**How crystals that contain gold compare: shear modulus, density of states near the Fermi level, elastic constant C44 and elastic constant C33**

We calculated the shear modulus, density of states near the Fermi level, elastic constant C44 and elastic constant C33 of 9 crystals that contain gold. The method was PBEsol, and the program was VASP. The results fill the table below.

```
crystal	structure	shear modulus (GPa)	DOS within 0.2 eV of the Fermi level (states/eV per atom)	C44 (GPa)	C33 (GPa)
NiAu2Sn	P4/mmm	24.56	0.6	23.0	177
InNiAu2	P4/mmm	34.28	0.6	44.9	185
HfAu	P4/nmm	70.03	0.5	92.1	229
CoAuSn4	P4/mmm	24.85	0.5	18.9	128
In2Au	CdI2 type	13.73	0.4	20.4	119
SrAu2Si2	I4/mmm	45.42	0.3	57.0	167
In2NiCu2Au	P3m1	40.48	0.3	34.2	237
BaAuAs	P-6m2	32.31	0.2	26.4	83
InAuO2	R-3m	34.13	0.2	16.4	340
```

HfAu has the highest elastic constant C44 in the table, at 92.1 GPa. InAuO2 has the lowest, at 16.4 GPa. Crystals with a higher elastic constant C44 mostly have a higher shear modulus as well. The rule is not strict, though. NiAu2Sn and InAuO2 go against the trend. The elastic constant C44 is 23.0 GPa for NiAu2Sn and 16.4 GPa for InAuO2. But the shear modulus is 24.56 GPa for NiAu2Sn and 34.13 GPa for InAuO2, so it is lower for NiAu2Sn.